Crystals of space group P4/mmm: minimum optical phonon frequency, density, maximum zone-centre phonon frequency without LO shift and Fermi velocity

The minimum optical phonon frequency, density, maximum zone-centre phonon frequency without LO shift and Fermi velocity given here for 6 crystals of space group P4/mmm are computed values. They come from LDA calculations carried out with CP2K 2026.2.

| crystal | min. optical phonon at Γ (cm⁻¹) | density (g/cm³) | max. phonon at Γ, no LO shift (cm⁻¹) | mean Fermi velocity (×10⁵ m/s) |
|---|---|---|---|---|
| InSnTe2 | 35 | 6.848 | 106.49 | 6.173 |
| TeSe3 | 63 | 6.319 | 172.93 | 12.823 |
| Ga2TeS | −134 | 5.948 | 201.18 | 9.163 |
| TiInP2 | −80 | 5.285 | 323.71 | 5.371 |
| YInP2 | 32 | 5.210 | 286.67 | 5.681 |
| Al2TeS | −186 | 4.302 | 295.89 | 8.387 |

Of all crystals listed, InSnTe2 has the highest density (6.848 g/cm³). Al2TeS has the lowest density (4.302 g/cm³). In this table, the density mostly falls as the maximum zone-centre phonon frequency without LO shift rises. A few crystals may depart from this. The trend does not hold for TiInP2 and YInP2. TiInP2 has a higher maximum zone-centre phonon frequency without LO shift than YInP2 (323.71 cm⁻¹ and 286.67 cm⁻¹). Its density of 5.285 g/cm³ is still higher than the 5.210 g/cm³ of YInP2. Negative values in the phonon table stand for imaginary frequencies. An imaginary frequency shows that the structure is not stable in this form.